### A table of crystals of space group P4_12_12 with their volume per atom and formation energy

The table lists 7 crystals of space group P4_12_12 with their volume per atom and formation energy, calculated with SevenNet-l3i5 in SevenNet.

| crystal | volume per atom (Å³) | formation energy (eV/atom) |
|---|---|---|
| LiAlO2 | 10.81 | -2.744 |
| LiGaO2 | 11.67 | -2.019 |
| SiO2 | 15.41 | -2.799 |
| GeO2 | 15.81 | -1.614 |
| BaPt2S3 | 24.55 | -1.004 |
| BaPt2Se3 | 27.71 | -0.899 |
| BaPt2Te3 | 32.84 | -0.786 |

Among these crystals, SiO2 has the lowest formation energy, -2.799 eV/atom, while that of BaPt2Te3 is highest, -0.786 eV/atom. The formation energy and the volume per atom tend to rise together: a higher formation energy usually means a larger volume per atom. The tendency does not hold for LiAlO2 and SiO2. Although LiAlO2 has the higher formation energy, -2.744 eV/atom compared with -2.799 eV/atom, its volume per atom of 10.81 Å³ is smaller than the 15.41 Å³ of SiO2.